The table below lists the gap between filled and empty levels and outward shift of the neighbours of 7 point defects in crystals that contain yttrium, as calculated with r2SCAN in VASP.

```
crystal    crystal structure                                            defect  gap between filled and empty levels (eV)  mean outward shift of neighbours (Å)
YSc5N6                  P2/m  Y-on-Sc antisite (site 1 of 3), cell of 24 atoms                                     0.353                                   0.1
Y2TaNbO8                  C2         O vacancy (site 4 of 4), cell of 23 atoms                                     1.143                                  -0.1
LaYO3                   P3m1        O vacancy (12-fold site), cell of 29 atoms                                     1.089                                   0.0
YSc2In2N5                R3m  Y-on-In antisite (site 1 of 2), cell of 30 atoms                                     1.585                                   0.0
YPtBi           half-Heusler                       Y vacancy, cell of 23 atoms                                     0.000                                   0.1
YH2Cl                 P6/mmm                      Cl vacancy, cell of 31 atoms                                     0.000                                   0.1
YScAlInN4               P2/m                      Sc vacancy, cell of 31 atoms                                     0.000                                   0.1
```

By and large, the gap between filled and empty levels falls as the outward shift of the neighbours rises in this table, so that a larger outward shift of the neighbours usually means a smaller gap between filled and empty levels. Not every pair fits, however. For the Y-on-In antisite in YSc2In2N5 and the O vacancy in Y2TaNbO8 the outward shift of the neighbours is 0.0 Å and -0.1 Å, and the gap between filled and empty levels is 1.585 eV and 1.143 eV, so the larger outward shift of the neighbours here goes with the larger gap between filled and empty levels.